Calculated maximum atomic spin moment and maximum gap near the Fermi level of point defects in crystals that contain zirconium

The table that follows reports the maximum atomic spin moment and maximum gap near the Fermi level of 15 point defects in crystals that contain zirconium, each calculated with r2SCAN in VASP. Before these calculations, the structures had been relaxed with PBEsol.

| crystal | crystal structure | defect | max. spin moment of an atom (μB) | max. gap near the Fermi level (eV) |
|---|---|---|---|---|
| ZrTiO4 | Pmc2_1 | Ti vacancy, cell of 23 atoms | 0.91 | 1.8 |
| ZrHfSi2O8 | I-4m2 | Si vacancy (site 1 of 2), cell of 35 atoms | 0.76 | 3.6 |
| ZrO2 | Pca2_1 | Zr vacancy, cell of 23 atoms | 0.68 | 3.4 |
| ZrHfO4 | P-4m2 | Hf vacancy, cell of 23 atoms | 0.65 | 2.8 |
| ZrTiPb2O6 | P4mm | 16.7% N | 0.58 | 1.4 |
| ZrTiSi2O8 | Pm | 6.25% N | 0.58 | 2.1 |
| Zr3Si3N8 | R3 | Zr vacancy, cell of 27 atoms | 0.52 | 1.4 |
| Zr3N4 | I-43d | Zr vacancy, cell of 27 atoms | 0.41 | 1.7 |
| ZrTi2Pb3O9 | Pm | Nb-doped, cell of 30 atoms | 0.27 | 2.3 |
| ZrHfS4 | P2_1/m | In-doped, cell of 24 atoms | 0.25 | 0.8 |
| ZrSiO4 | Imm2 | 25% Sb, −1.5% biaxial strain in the (110) plane | 0.23 | 2.7 |
| Ba3ZrTi2O9 | Cmm2 | Ba vacancy (site 2 of 2), cell of 29 atoms | 0.21 | 2.6 |
| ZrHfGe2O8 | I-4m2 | Sb-doped, cell of 36 atoms | 0.20 | 2.8 |
| Zr2SiGeO8 | P-4m2 | Al-doped, cell of 24 atoms | 0.17 | 5.0 |
| Zr3SiO8 | P-43m | Ga-doped, cell of 48 atoms | 0.05 | 4.5 |

The largest maximum atomic spin moment in the table belongs to the Ti vacancy in ZrTiO4 (0.91 μB), and the smallest belongs to Ga-doped Zr3SiO8 (0.05 μB). No clear connection between the maximum gap near the Fermi level and the maximum atomic spin moment emerges from these values.